# Table of mean nearest-neighbour distance and band gap, crystals that contain gallium

For 18 crystals that contain gallium, the mean nearest-neighbour distance and band gap were calculated with LAK in VASP 6.6.1. The values are given below. Unlike the other columns, the mean atomic mass is fixed by the formula.

\begin{tabular}{lrrrr}
\hline
crystal & structure & mean atomic mass (u) & mean nearest-neighbour distance (Å) & band gap (eV) \\
\hline
LuGa3 & Cu3Au type & 96 & 2.983 & 0.000 \\
AlGaO3 & R3c & 29 & 1.888 & 4.886 \\
GaCo & CsCl type & 64 & 2.498 & 0.000 \\
Nb3Ga & Pm-3n & 87 & 2.710 & 0.000 \\
AlGa & CsCl type & 48 & 2.813 & 0.000 \\
Ga4SbAs2P & P-42m & 73 & 2.485 & 0.657 \\
GaAlSb2 & P-4m2 & 85 & 2.711 & 0.788 \\
GaAlN2 & R3m & 31 & 1.912 & 3.462 \\
AlGa2InSb4 & R3m & 96 & 2.731 & 0.000 \\
Ga2In3P5 & I-4m2 & 64 & 2.496 & 1.610 \\
GaInAsN & Pm & 68 & 2.196 & 0.000 \\
Al2GaP3 & P3m1 & 36 & 2.381 & 2.327 \\
GaIn3N4 & P-4m2 & 59 & 2.119 & 0.389 \\
AlGaInP3 & P3m1 & 51 & 2.413 & 1.872 \\
YGa3 & Cu3Au type & 75 & 3.059 & 0.000 \\
Ga4SbAs2P & Pm & 73 & 2.478 & 0.335 \\
Ga4InN5 & I-4m2 & 46 & 1.998 & 1.547 \\
AlGa3In3Sb7 & R3m & 102 & 2.751 & 0.000 \\
\hline
\end{tabular}

Of all entries, the mean nearest-neighbour distance is largest for YGa3, at 3.059 Å, and smallest for AlGaO3, at 1.888 Å. Crystals with a larger mean nearest-neighbour distance mostly have a higher mean atomic mass as well. AlGa and Ga4SbAs2P (P-42m) run against this. AlGa has the larger mean nearest-neighbour distance (2.813 Å against 2.485 Å), but its mean atomic mass, 48 u, is lower than the 73 u of Ga4SbAs2P (P-42m).